# The mean nearest-neighbour distance, formation energy and density of states near the Fermi level of crystals of space group Cm, as calculated

For 12 crystals of space group Cm, the mean nearest-neighbour distance, formation energy and density of states near the Fermi level were calculated with r2SCAN, using the unnamed code, and are collected in the following table.

| crystal | mean nearest-neighbour distance (Å) | formation energy (eV/atom) | DOS within 0.2 eV of the Fermi level (states/eV per atom) |
|---|---|---|---|
| Ta3CN2 | 2.227 | −1.01 | 0.5 |
| Nb4As3P | 2.576 | −0.87 | 0.1 |
| NbW2CN2 | 2.174 | −0.63 | 0.3 |
| TiNbSiGe | 2.574 | −0.42 | 0.4 |
| CdCu2PbTeS3 | 2.406 | −0.37 | 0.3 |
| AlGaIn2AsN3 | 2.064 | −0.32 | 0.1 |
| Sc2Nb2AgAu | 2.948 | −0.12 | 0.7 |
| Ni3Sn3Bi | 2.607 | −0.10 | 0.4 |
| HfTi | 2.966 | 0.04 | 0.9 |
| Ni3Ag2Sn2 | 2.523 | 0.09 | 0.6 |
| Ga3BSb3N | 2.142 | 0.12 | 0.2 |
| TiSi3C4 | 1.778 | 0.41 | 0.2 |

The density of states near the Fermi level and the mean nearest-neighbour distance broadly rise together: the crystals with a higher density of states near the Fermi level mostly have a larger mean nearest-neighbour distance. This does not hold for Ta3CN2 and Nb4As3P. The density of states near the Fermi level of Ta3CN2 is higher (0.5 states/eV per atom against 0.1 states/eV per atom), but its mean nearest-neighbour distance is smaller, at 2.227 Å against 2.576 Å. Ni3Ag2Sn2 and Ni3Sn3Bi also depart from the tendency. Of the two, the higher density of states near the Fermi level belongs to Ni3Ag2Sn2 (0.6 states/eV per atom versus 0.4 states/eV per atom), whereas the mean nearest-neighbour distance of Ni3Ag2Sn2, 2.523 Å, is smaller than the 2.607 Å of Ni3Sn3Bi.